The table lists the calculated maximum atomic spin moment, formation energy, volume per atom and density of states near the Fermi level of 8 crystals that contain oxygen, obtained with r2SCAN in the unnamed code.

| crystal | max. spin moment of an atom (μB) | formation energy (eV/atom) | volume per atom (Å³) | DOS within 0.2 eV of the Fermi level (states/eV per atom) |
|---|---|---|---|---|
| FePbO2 (Cmcm) | 2.45 | -1.054 | 16.5 | 0.299 |
| TiFe2BiO6 (R3) | 3.68 | -1.915 | 11.6 | 0.466 |
| Ba2RuSnO6 (Fm-3m) | 1.15 | -2.187 | 13.6 | 0.472 |
| Ba2Fe2Se2OF2 (I4/mmm) | 3.47 | -2.302 | 19.1 | 0.235 |
| Sr2MgReO6 (Fm-3m) | 0.47 | -2.724 | 12.3 | 0.323 |
| Sr2ZrRuO6 (I4/m) | 1.27 | -2.824 | 13.0 | 0.277 |
| Ba2TiTaO6 (P4/mmm) | 0.40 | -3.318 | 13.3 | 0.218 |
| ScTiO3 (R-3c) | 0.60 | -3.326 | 10.8 | 0.163 |

In general, the formation energy is higher for crystals whose density of states near the Fermi level is higher. Compared with FePbO2, Ba2RuSnO6 has the higher density of states near the Fermi level (0.472 states/eV per atom against 0.299 states/eV per atom), yet its formation energy is lower, at -2.187 eV/atom against -1.054 eV/atom. In the table, the highest density of states near the Fermi level belongs to Ba2RuSnO6 (0.472 states/eV per atom) and the lowest density of states near the Fermi level to ScTiO3 (0.163 states/eV per atom).